Films that contain cadmium: surface energy and mean nearest-neighbour distance

Here is a table of 17 films that contain cadmium with their surface energy and mean nearest-neighbour distance, all calculated with Stillinger-Weber in LAMMPS 22 Jul 2025.

| crystal | crystal structure | film | surface energy (J/m²) | mean nearest-neighbour distance (Å) |
|---|---|---|---|---|
| CdTe(110) | zinc blende | 6.9 Å | 0.55 | 2.82 |
| CdHg2Te3(010) | Imm2 | 20.8 Å | 0.42 | 2.80 |
| Cd3Te2Se(010) | Imm2 | 20.6 Å | 0.61 | 2.69 |
| CdSe(110) | zinc blende | 10.9 Å | 0.78 | 2.62 |
| Cd3Se2S(010) | Imm2 | 12.7 Å | 0.80 | 2.56 |
| CdHgSeS(11-20) | R3m | 8.4 Å | 0.72 | 2.55 |
| ZnCdTeSe(11-20) | R3m | 6.6 Å | 0.75 | 2.55 |
| Cd5Se2S3(010) | Cm | 8.5 Å | 0.85 | 2.54 |
| Cd3SeS2(100) | Imm2 | 10.4 Å | 0.87 | 2.54 |
| Cd5SeS4(11-20) | R3m | 8.3 Å | 0.88 | 2.53 |
| CdHg4S5(11-20) | R3m | 8.3 Å | 0.71 | 2.53 |
| CdHgS2(11-20) | P3m1 | 8.4 Å | 0.79 | 2.53 |
| CdS(110) | zinc blende | 12.4 Å | 0.92 | 2.53 |
| ZnCdSe2(11-20) | R3m | 16.8 Å | 0.82 | 2.49 |
| ZnCdSeS(11-20) | R3m | 8.0 Å | 0.86 | 2.44 |
| CdZnS2(11-20) | R3m | 7.9 Å | 1.01 | 2.39 |
| Zn2CdS3(110) | Cmc2_1 | 5.8 Å | 1.06 | 2.38 |

At the top end of the mean nearest-neighbour distance column sits CdTe(110) with 2.82 Å. At the bottom end sits Zn2CdS3(110) with 2.38 Å. On the whole, the surface energy goes down as the mean nearest-neighbour distance goes up: where the mean nearest-neighbour distance is larger, the surface energy is usually lower.

Cd3Se2S(010) goes against this. Its mean nearest-neighbour distance is larger than that of CdHg4S5(11-20) (2.56 Å against 2.53 Å), yet its surface energy is higher (0.80 J/m² against 0.71 J/m²). A similar case is Cd5Se2S3(010) against CdHgS2(11-20). The mean nearest-neighbour distance of Cd5Se2S3(010) is larger (2.54 Å versus 2.53 Å), but its surface energy of 0.85 J/m² is higher than the 0.79 J/m² of CdHgS2(11-20).